This screening covered 7 crystals that contain nickel. Their band gap and maximum atomic spin moment were computed with HSE06 in the unnamed code and are collected in the table. All calculations start from structures previously relaxed with PBE. Keep in mind that the mean atomic mass is taken from the formula and is not an output of the calculations.

| crystal | band gap (eV) | max. spin moment of an atom (μB) | mean atomic mass (u) |
|---|---|---|---|
| Cs2CoNiCl6 (P-3m1) | 4.24 | 2.68 | 59.61 |
| Ni8CN (Fm-3m) | 0.00 | 0.96 | 49.56 |
| CoNiPd2O4 (C2/m) | 0.00 | 1.35 | 49.31 |
| Rb3KNi2O4 (Amm2) | 3.82 | 1.41 | 47.69 |
| RbKNiO2 (Cmcm) | 3.79 | 1.41 | 43.05 |
| CoNiO3 (R3c) | 0.00 | 1.19 | 33.12 |
| V2MnNiO7 (C2) | 1.61 | 4.02 | 29.77 |

On the whole, the larger the band gap, the larger the maximum atomic spin moment. Rb3KNi2O4 goes against the trend when set beside V2MnNiO7. Its band gap is larger, 3.82 eV against 1.61 eV, while its maximum atomic spin moment is smaller, 1.41 μB against 4.02 μB. The largest maximum atomic spin moment in the table, 4.02 μB, is found for V2MnNiO7. At the other end, Ni8CN has the smallest maximum atomic spin moment, 0.96 μB.